Maximum atomic spin moment, lattice parameter a and formation energy for a set of crystals of space group F-43m that contain oxygen

Below are 7 crystals of space group F-43m that contain oxygen with their maximum atomic spin moment, lattice parameter a and formation energy. Each value was calculated in VASP with PBE+U.

```
crystal    max. spin moment of an atom (μB)  a (Å)  formation energy (eV/atom)
Mn4CdCoO8                               4.1  8.729                      −1.782
MnZnNi4O8                               4.1  8.365                      −1.306
ZnCr4PdO8                               3.0  8.586                      −1.979
Mn4CoHgO8                               4.1  8.771                      −1.650
ZnCo5O8                                 2.6  8.144                      −1.460
Ni4GeSnO8                               1.8  8.479                      −1.619
MnNi4GeO8                               3.8  8.350                      −1.517
```

The lattice parameter a is largest for Mn4CoHgO8 and smallest for ZnCo5O8. The values are 8.771 Å and 8.144 Å. As a rule of thumb, a higher formation energy comes with a smaller lattice parameter a in this table. Some crystals do not follow it.

One exception is Mn4CoHgO8. It has a higher formation energy than ZnCr4PdO8 (−1.650 eV/atom against −1.979 eV/atom), but its lattice parameter a is larger (8.771 Å against 8.586 Å). Mean lattice parameter a: 8.365 Å for the 3 crystals that contain zinc, 8.582 Å for the others.